# Results for sheets that contain antimony: mean nearest-neighbour distance and band gap

Calculations with rev-vdW-DF2 in CP2K were carried out for 10 sheets that contain antimony, and the resulting mean nearest-neighbour distance and band gap are collected below.

```
crystal,form,mean nearest-neighbour distance (Å),band gap (eV)
BiSbTe3,3 layers,3.115,0.377
SnBiSbTe4,single layer,3.128,0.751
ScSbTeSe2,single layer,2.827,1.250
GeSb2Te2Se2,2 layers,2.908,0.000
In2BiSbTe3Se3,single layer,2.810,0.686
GeSb2Te4,2 layers,3.018,0.000
TaSbSe4,single layer,2.635,0.000
GeSb2Se4,"turned 180°, Se over Se",2.805,0.000
NbSbC2,single layer,2.113,0.756
TaSbC2,single layer,2.104,1.219
```

The band gap and the mean nearest-neighbour distance do not appear to be related in any clear way here. For SnBiSbTe4 (0.751 eV) and NbSbC2 (0.756 eV), the band gap is nearly the same, whereas the mean nearest-neighbour distance is 3.128 Å for the former and 2.113 Å for the latter.